# Density and effective electron mass of crystals of three elements

Below are the density and effective electron mass for 16 crystals of three elements. All values come from PBE calculations that I ran in VASP 6.6.1.

```json
[
  {"crystal": "H4NF", "structure": "P6_3mc", "density (g/cm³)": 0.996, "electron mass (mₑ)": 0.6},
  {"crystal": "NaBS2", "structure": "R3m", "density (g/cm³)": 2.253, "electron mass (mₑ)": 0.2},
  {"crystal": "Mg3Al2S6", "structure": "Pnnm", "density (g/cm³)": 2.322, "electron mass (mₑ)": 0.3},
  {"crystal": "Li2Si2O5", "structure": "Ccc2", "density (g/cm³)": 2.371, "electron mass (mₑ)": 0.6},
  {"crystal": "ZrSi5C6", "structure": "R3", "density (g/cm³)": 3.709, "electron mass (mₑ)": 0.5},
  {"crystal": "Sc2ZnO4", "structure": "R3m", "density (g/cm³)": 4.125, "electron mass (mₑ)": 0.8},
  {"crystal": "Ga3AsP2", "structure": "I-4m2", "density (g/cm³)": 4.400, "electron mass (mₑ)": 0.1},
  {"crystal": "Mg2TeSe", "structure": "P4/mmm", "density (g/cm³)": 4.436, "electron mass (mₑ)": 0.2},
  {"crystal": "CaZn3O4", "structure": "Pm", "density (g/cm³)": 4.573, "electron mass (mₑ)": 0.2},
  {"crystal": "Cd4HgS5", "structure": "I-4m2", "density (g/cm³)": 5.122, "electron mass (mₑ)": 0.1},
  {"crystal": "SiGeO4", "structure": "Pmn2_1", "density (g/cm³)": 5.134, "electron mass (mₑ)": 0.3},
  {"crystal": "Ga3AlN4", "structure": "Cm", "density (g/cm³)": 5.284, "electron mass (mₑ)": 0.2},
  {"crystal": "Zn3Cd5Te8", "structure": "Cm", "density (g/cm³)": 5.497, "electron mass (mₑ)": 0.1},
  {"crystal": "LiTaO3", "structure": "C2/c", "density (g/cm³)": 6.318, "electron mass (mₑ)": 2.5},
  {"crystal": "CuBiF4", "structure": "R-3m", "density (g/cm³)": 6.498, "electron mass (mₑ)": 0.9},
  {"crystal": "ZrHf3O8", "structure": "Cm", "density (g/cm³)": 7.074, "electron mass (mₑ)": 3.3}
]
```

I find the highest density for ZrHf3O8, 7.074 g/cm³, and the lowest density for H4NF, 0.996 g/cm³. Within this table, the effective electron mass does not follow the density in either direction.